Density of states near the Fermi level, surface energy and mean nearest-neighbour distance in films with (111) faces, calculated values

The table holds 9 films with (111) faces. It lists their density of states near the Fermi level, surface energy and mean nearest-neighbour distance. Quantum ESPRESSO 7.5 was used to compute these with PBEsol.

```
crystal,crystal structure,film,DOS within 0.2 eV of the Fermi level (states/eV per atom),surface energy (J/m²),mean nearest-neighbour distance (Å)
IrSi2(111),fluorite,6.6 Å,0.50,1.14,2.402
MnPt3(111),Cu3Au type,6.7 Å,1.10,2.05,2.710
Ru(111),fcc,6.5 Å,0.94,2.64,2.598
K2MoCl6(111),Fm-3m,22.5 Å,0.58,0.07,2.589
Nb(111),bcc,5.7 Å,0.88,2.63,2.615
Rh(111),fcc,8.7 Å,1.58,2.44,2.644
Ge(111),Pm-3m,7.7 Å,0.49,0.81,2.565
AlCo3(111),Cu3Au type,8.1 Å,1.34,2.05,2.415
Au(111),fcc,16.5 Å,0.30,1.00,2.880
```

Of all crystals here, Au(111) has the largest mean nearest-neighbour distance. Its value is 2.880 Å. The smallest mean nearest-neighbour distance is that of IrSi2(111), at 2.402 Å. There is no clear trend of the mean nearest-neighbour distance with the surface energy in this table.